All values in the table below are results of calculations with PBEsol in VASP. They give the elastic constant C11, elastic constant C44, effective electron mass and Poisson's ratio of 10 crystals that contain potassium.

| crystal | structure | C11 (GPa) | C44 (GPa) | electron mass (mₑ) | Poisson's ratio |
|---|---|---|---|---|---|
| K3NaSe2O6 | P-3 | 59.4 | 9.9 | 1.365 | 0.2969 |
| KNiF3 | cubic perovskite | 162.8 | 34.1 | 2.195 | 0.2912 |
| KNa2As | Heusler | 37.8 | 17.4 | 0.066 | 0.2387 |
| KPbCl3 | cubic perovskite | 59.9 | 3.2 | 0.248 | 0.3428 |
| KNa2P | Heusler | 42.0 | 17.1 | 0.120 | 0.2501 |
| KNbO2 | P6_3/mmc | 322.0 | 74.8 | 0.654 | 0.2380 |
| K2TaBiO6 | Fm-3m | 347.5 | 77.9 | 0.260 | 0.2283 |
| K2PtBr4 | P4/mmm | 27.9 | 6.0 | 0.672 | 0.2634 |
| KMnH3 | cubic perovskite | 92.0 | 45.3 | 1.961 | 0.1913 |
| K2BaS2 | P-3m1 | 49.0 | 16.9 | 0.324 | 0.2883 |

The elastic constant C11 ranges from 27.9 GPa for K2PtBr4 to 347.5 GPa for K2TaBiO6. The elastic constant C44 and the elastic constant C11 tend to rise together across the table. A counterexample is provided by KNa2As and KPbCl3. The elastic constant C44 is 17.4 GPa for KNa2As and 3.2 GPa for KPbCl3, so that of KNa2As is higher. The elastic constant C11 is 37.8 GPa for KNa2As and 59.9 GPa for KPbCl3, so that of KNa2As is lower. The mean elastic constant C11 is 243.0 GPa over the 3 crystals that contain oxygen and 67.3 GPa over the remaining ones.